# Density, density of states near the Fermi level and volume per atom of crystals of four elements

Listed are 9 crystals of four elements with their density, density of states near the Fermi level and volume per atom, as calculated with r2SCAN+rVV10 in VASP 6.6.1. The mean atomic mass is not a calculated result but follows from the formula.

```
crystal             density (g/cm³)  DOS within 0.2 eV of the Fermi level (states/eV per atom)  volume per atom (Å³)  mean atomic mass (u)
InAuPdBi (F-43m)              12.33                                                        0.8                 21.11                 156.8
MnFeCo3Ni3 (P4mm)              8.69                                                        0.6                 11.08                  58.0
NbFePb2O6 (P4/mmm)             8.59                                                        0.1                 12.73                  65.9
TaW2Se4S2 (P3m1)               8.43                                                        0.4                 20.32                 103.2
ZrWTeSe3 (P3m1)                7.35                                                        0.4                 24.07                 106.6
NbMoTeSe3 (P3m1)               6.74                                                        0.5                 22.73                  92.2
Sr2NbFeO6 (P4/mmm)             5.55                                                        0.1                 12.56                  42.0
CoNiRuSi6 (P3m1)               5.35                                                        0.3                 13.36                  43.0
GeSnCl2O2 (P4mm)               4.98                                                        0.4                 16.34                  49.0
```

Of the crystals listed, ZrWTeSe3 has the largest volume per atom (24.07 Å³) and MnFeCo3Ni3 the smallest volume per atom (11.08 Å³). Where the mean atomic mass is higher, the volume per atom is mostly larger as well. The trend does not hold for MnFeCo3Ni3 and CoNiRuSi6. With 58.0 u against 43.0 u, the mean atomic mass of MnFeCo3Ni3 is higher, while its volume per atom, 11.08 Å³ against 13.36 Å³, is smaller. The tendency also fails for NbFePb2O6 and GeSnCl2O2. With mean atomic mass values of 65.9 u and 49.0 u, NbFePb2O6 has the higher mean atomic mass, yet its volume per atom, 12.73 Å³, is smaller than that of GeSnCl2O2, 16.34 Å³. Of the crystals listed, 3 contain selenium. Their mean volume per atom is 22.37 Å³, compared with 14.53 Å³ for the others.